Here we compare 7 point defects in crystals that contain arsenic. For each one the table gives the defect formation energy and density of states near the Fermi level. The values come from r2SCAN+rVV10 calculations in the unnamed plane-wave code.

```
crystal      crystal structure                               defect  defect formation energy (eV)  DOS within 0.4 eV of the Fermi level (states/eV per atom)
Nb2AsC                P6_3/mmc         Nb vacancy, cell of 31 atoms                         3.390                                                       0.28
SrCu4As2                  R-3m         Sr vacancy, cell of 27 atoms                         3.179                                                       0.22
Al3GaIn2As6               C2/m         In vacancy, cell of 35 atoms                         1.165                                                       0.34
NaFeAs                  P4/nmm         Na vacancy, cell of 23 atoms                         1.047                                                       0.59
TaNbAsP                   Imm2  Ta-on-Nb antisite, cell of 36 atoms                         0.267                                                       0.19
Pd3Pb2As                  R-3m  Pd-on-Pb antisite, cell of 24 atoms                         0.072                                                       0.38
ThSc3As4                 Pm-3m  Sc-on-Th antisite, cell of 32 atoms                        -0.873                                                       0.24
```

The density of states near the Fermi level of the Na vacancy in NaFeAs is 0.59 states/eV per atom. This is the highest value here. The lowest value belongs to the Ta-on-Nb antisite in TaNbAsP, at 0.19 states/eV per atom. Compare the defect formation energy with the density of states near the Fermi level. No clear trend links them in this set.

All defects here are neutral, and we take their energies for atoms exchanged with the pure elements.